This table holds mean nearest-neighbour distance and density for 11 crystals of space group Pa-3 that contain oxygen. The values come from MACE-MPA-0 calculations in MACE 0.3.16. Unlike the other columns, the mean atomic mass follows directly from the formula.

| crystal | mean atomic mass (u) | mean nearest-neighbour distance (Å) | density (g/cm³) |
|---|---|---|---|
| MgO2 | 18.8 | 1.7170 | 3.2 |
| AlHO2 | 15.0 | 1.3839 | 3.6 |
| SiO2 | 20.0 | 1.8310 | 4.4 |
| TiO2 | 26.6 | 2.0020 | 4.5 |
| GaHO2 | 25.7 | 1.4081 | 5.5 |
| GeO2 | 34.9 | 1.9486 | 6.4 |
| SnO2 | 50.2 | 2.1064 | 7.3 |
| PbO2 | 79.7 | 2.2303 | 9.7 |
| HfO2 | 70.2 | 2.1109 | 10.1 |
| TaO2 | 71.0 | 2.0824 | 10.7 |
| IrO2 | 74.7 | 2.0292 | 12.2 |

The mean nearest-neighbour distance ranges from 1.3839 Å for AlHO2 to 2.2303 Å for PbO2. As a rule, a higher mean atomic mass goes with a larger mean nearest-neighbour distance in this table. IrO2 runs against this: its mean atomic mass is higher than that of SnO2 (74.7 u against 50.2 u), but its mean nearest-neighbour distance is smaller (2.0292 Å against 2.1064 Å). Moving one element down its group gives SiO2 1.8310 Å, GeO2 1.9486 Å, SnO2 2.1064 Å, PbO2 2.2303 Å. The mean nearest-neighbour distance rises throughout.